### Computed surface energy and mean nearest-neighbour distance across films with (001) faces

None of the values below were measured. The surface energy and mean nearest-neighbour distance of these 16 films with (001) faces were calculated with MACE-MPA-0 in MACE.

```
crystal         crystal structure    film  surface energy (J/m²)  mean nearest-neighbour distance (Å)
SiO2(001)                P4_12_12   7.0 Å                  1.907                                1.591
YC2(001)                   I4/mmm   6.1 Å                  1.464                                1.665
TiFe2O5(001)                 Cmcm   5.1 Å                  1.041                                1.877
CrB(001)                     Cmcm   8.7 Å                  3.620                                1.928
MnS2(001)                    Pa-3   8.2 Å                  0.765                                2.251
Ba2PdO3(001)                 Immm  19.8 Å                  0.489                                2.281
MgCu4P2(001)             P4_2/mnm   5.6 Å                  0.791                                2.325
Pd4Se(001)                P-42_1c   8.5 Å                  1.060                                2.486
Ni2Cu3(001)                  Immm  18.6 Å                  1.640                                2.505
MgAl2Cu(001)                 Cmcm   3.6 Å                  1.259                                2.540
W3Mo2Si10(001)               Fmmm  11.4 Å                  1.956                                2.550
TaGaAs(001)                    C2   4.5 Å                  1.155                                2.630
Cu2AgSn(001)                 Cmcm   6.6 Å                  0.715                                2.696
Ti2Cu(001)                 I4/mmm  21.2 Å                  2.221                                2.699
AuPt3(001)                   C2/c   6.9 Å                  1.292                                2.779
PbTe(001)               rock salt  13.1 Å                  0.138                                3.094
```

- PbTe(001) tops the list for mean nearest-neighbour distance with 3.094 Å, while SiO2(001) comes last with 1.591 Å.
- Set side by side, the surface energies and mean nearest-neighbour distances in the table do not follow each other in any obvious way.
- TiFe2O5(001) and Pd4Se(001) have nearly the same surface energy, 1.041 J/m² and 1.060 J/m², but clearly different mean nearest-neighbour distances: 1.877 Å and 2.486 Å.